This file covers 9 crystals of space group Pbam. Their formation energy, maximum atomic spin moment and volume per atom are results of calculations with PBE+U in VASP, not measured values. Calculations of this kind do not show whether all of these crystals can be made. Some of them exist only on paper.

\begin{tabular}{lrrr}
\hline
crystal & formation energy (eV/atom) & max. spin moment of an atom (μB) & volume per atom (Å³) \\
\hline
Gd2Rh2Ru3B4 & -0.396 & 6.9 & 12.96 \\
EuCoC4 & 0.668 & 6.8 & 10.94 \\
Sr3Eu2Sn2As6 & -0.902 & 6.7 & 29.44 \\
Eu2Sc2Ni7Ge2 & -0.355 & 6.7 & 16.32 \\
Mn2PdO4 & -1.560 & 4.6 & 11.22 \\
Ga2Fe2Sb2O9 & -1.907 & 4.3 & 13.70 \\
Sr2Mn2O5 & -2.575 & 3.8 & 13.26 \\
V2Ga2Sb2O9 & -2.190 & 1.9 & 13.82 \\
CsVOF3 & -2.996 & 1.1 & 18.69 \\
\hline
\end{tabular}

Within the table, the formation energy is highest for EuCoC4, at 0.668 eV/atom, and lowest for CsVOF3, at -2.996 eV/atom. A higher formation energy goes, for most of the crystals, with a larger maximum atomic spin moment. The tendency does not hold for EuCoC4 and Gd2Rh2Ru3B4. Although the formation energy of EuCoC4 is higher (0.668 eV/atom compared with -0.396 eV/atom), its maximum atomic spin moment, 6.8 μB, is smaller than that of Gd2Rh2Ru3B4, 6.9 μB.